## Mean nearest-neighbour distance, density of states near the Fermi level and work function of films with (101) faces

Here are 19 films with (101) faces, each with its mean nearest-neighbour distance, density of states near the Fermi level and work function as calculated with PBEsol in the unnamed plane-wave code.

| crystal | crystal structure | film | mean nearest-neighbour distance (Å) | DOS within 0.2 eV of the Fermi level (states/eV per atom) | work function (eV) |
|---|---|---|---|---|---|
| Ti2N(101) | rutile | 10.2 Å | 2.0235 | 0.9 | 3.08 |
| RbFe2Bi2(101) | I4/mmm | 7.0 Å | 2.7096 | 0.8 | 3.12 |
| Th2Al(101) | – | 9 Å, Al at the surface | 3.0290 | 1.2 | 3.35 |
| Zr2Hf13Si10(101) | – | 8 Å, Zr at the surface | 2.5955 | 0.8 | 3.73 |
| Zr2Ta10Si3(101) | – | 10 Å, Zr at the surface | 2.5913 | 0.7 | 3.73 |
| BaCo2As2(101) | I4/mmm | 7.3 Å | 2.4496 | 0.6 | 3.82 |
| Nb4Sn3(101) | I4/mmm | 3.5 Å | 2.6900 | 1.0 | 3.83 |
| Zr2Fe(101) | I4/mcm | 6.3 Å | 2.4843 | 1.3 | 3.85 |
| Ta3WMo2(101) | P4/mmm | 6.1 Å | 2.6334 | 0.9 | 3.94 |
| BaMn2P2(101) | I4/mmm | 10.8 Å | 2.4211 | 0.7 | 3.96 |
| Al3Fe4(101) | I4/mmm | 8.7 Å | 2.4151 | 0.7 | 4.25 |
| Mg2TaPt3(101) | P4/mmm | 11.1 Å | 2.6905 | 0.5 | 4.31 |
| Ba3Mn6Sb2P4(101) | – | 11 Å, Sb at the surface | 2.4637 | 0.7 | 4.32 |
| CoSn2(101) | – | 8 Å, Sn at the surface | 2.5778 | 0.7 | 4.37 |
| WGe2(101) | I4/mmm | 15.3 Å | 2.6452 | 0.4 | 4.86 |
| AgAu(101) | P4/mmm | 14.1 Å | 2.8495 | 0.3 | 4.92 |
| CoNiMo2(101) | – | 8 Å, Ni at the surface | 2.5302 | 0.9 | 4.96 |
| CoMo(101) | P4/mmm | 8.5 Å | 2.5011 | 1.2 | 5.05 |
| CoIrMo2(101) | – | 8 Å, Ir at the surface | 2.5681 | 1.0 | 5.32 |

The mean nearest-neighbour distance does not follow the density of states near the Fermi level in any clear way. The mean nearest-neighbour distance is largest for Th2Al(101) (3.0290 Å) and smallest for Ti2N(101) (2.0235 Å).